Calculations with the unnamed code at the r2SCAN level yielded the distance to the site's neighbours, substitution energy and change in volume per atom reported below for 12 gallium-doped crystals.

| crystal | crystal structure | defect | mean distance to neighbours (Å) | substitution energy (eV) | change in volume (%) |
|---|---|---|---|---|---|
| CoPtO2 | R-3m | Ga-doped, cell of 28 atoms | 2.0211 | −1.4 | −0.15 |
| YMgAg | P-62m | Ga-doped, cell of 27 atoms | 3.0302 | −0.9 | −0.40 |
| WSiGe | I4mm | Ga-doped, cell of 27 atoms | 2.6747 | −0.3 | 0.01 |
| LaHg | P4/mmm | Ga-doped, +3% biaxial strain in the (001) plane, cell of 32 atoms | 3.5678 | −0.1 | −0.38 |
| ThCoSn | P-62m | Ga-doped, cell of 27 atoms | 3.0283 | −0.1 | −1.22 |
| NbInO4 | P2/c | Ga-doped, cell of 24 atoms | 2.0369 | 0.0 | −3.11 |
| MgZn4CdO6 | Cm | Ga-doped, cell of 24 atoms | 1.8955 | 0.0 | 0.80 |
| BaNiO2 | Cmcm | Ga-doped, cell of 32 atoms | 1.9378 | 0.0 | 0.73 |
| WSi2 | P6_222 | Ga-doped, cell of 27 atoms | 2.6425 | 0.1 | 0.70 |
| Ba5Si3 | P4/ncc | Ga-doped, cell of 32 atoms | 2.4894 | 0.3 | 0.24 |
| Zn3Al2SnO8 | Cm | Ga-doped, cell of 28 atoms | 1.9283 | 2.9 | 1.15 |
| Si3GeO8 | P2/m | Ga-doped, cell of 48 atoms | 1.9203 | 4.4 | 1.72 |

Across the table, the change in volume per atom generally follows the substitution energy: where the substitution energy is higher, the change in volume per atom is usually larger too. For Ga-doped NbInO4 and Ga-doped CoPtO2 the tendency does not hold. With 0.0 eV, the substitution energy of Ga-doped NbInO4 is higher than the −1.4 eV of Ga-doped CoPtO2, yet its change in volume per atom, −3.11 %, is smaller than −0.15 %. An additional exception appears for Ga-doped Ba5Si3 and Ga-doped MgZn4CdO6, where the higher substitution energy belongs to Ga-doped Ba5Si3 (0.3 eV, as opposed to 0.0 eV) even though the change in volume per atom of Ga-doped Ba5Si3 is smaller (0.24 % compared with 0.80 %). Defect energies are for neutral defects and for atoms exchanged with the pure elements.